Table of maximum shift of a host atom and outward shift of the neighbours for point defects in crystals that contain silicon

The table below lists the maximum shift of a host atom and outward shift of the neighbours of 9 point defects in crystals that contain silicon, as calculated with GFN1-xTB in tblite 0.8.0.

\begin{tabular}{lrrrr}
\hline
crystal & crystal structure & defect & max. shift of a host atom (Å) & mean outward shift of neighbours (Å) \\
\hline
Si2Ge5Sn & P3m1 & Ge-on-Si antisite (site 1 of 2), cell of 32 atoms & 0.048 & 0.043 \\
Si5Sn & P2\_1/m & Si vacancy (site 1 of 5), cell of 23 atoms & 0.838 & -0.594 \\
Si4Ge3C & P-43m & Si-on-Ge antisite, cell of 32 atoms & 0.045 & -0.044 \\
Si4GeSn3 & R3m & Si vacancy (site 3 of 4), cell of 31 atoms & 0.723 & -0.643 \\
Si11Ge2Sn3 & R3m & Sn-on-Ge antisite (next to 1 Si and 3 Sn), cell of 48 atoms & 0.173 & 0.159 \\
SiGe7Sn4 & P3m1 & Sn-on-Ge antisite (site 1 of 7), cell of 36 atoms & 0.181 & 0.169 \\
SiGe & Amm2 & Si vacancy (next to 3 Ge and 1 Si), +1.5\% biaxial strain in the (10-10) plane, cell of 31 atoms & 0.195 & -0.108 \\
Si4SnC5 & P3m1 & Si-on-Sn antisite, cell of 40 atoms & 0.245 & -0.191 \\
Si5Ge5Sn4 & Cm & Sn-on-Ge antisite (site 3 of 5), cell of 28 atoms & 0.202 & 0.137 \\
\hline
\end{tabular}

The table showed a tendency for the outward shift of the neighbours to be smaller in crystals where the maximum shift of a host atom was larger. One exception was the Sn-on-Ge antisite in SiGe7Sn4, whose maximum shift of a host atom of 0.181 Å was larger than the 0.045 Å of the Si-on-Ge antisite in Si4Ge3C, while its outward shift of the neighbours, 0.169 Å, was larger than that of the Si-on-Ge antisite in Si4Ge3C, -0.044 Å. The largest maximum shift of a host atom in the table was that of the Si vacancy in Si5Sn (0.838 Å), and the smallest was that of the Si-on-Ge antisite in Si4Ge3C (0.045 Å).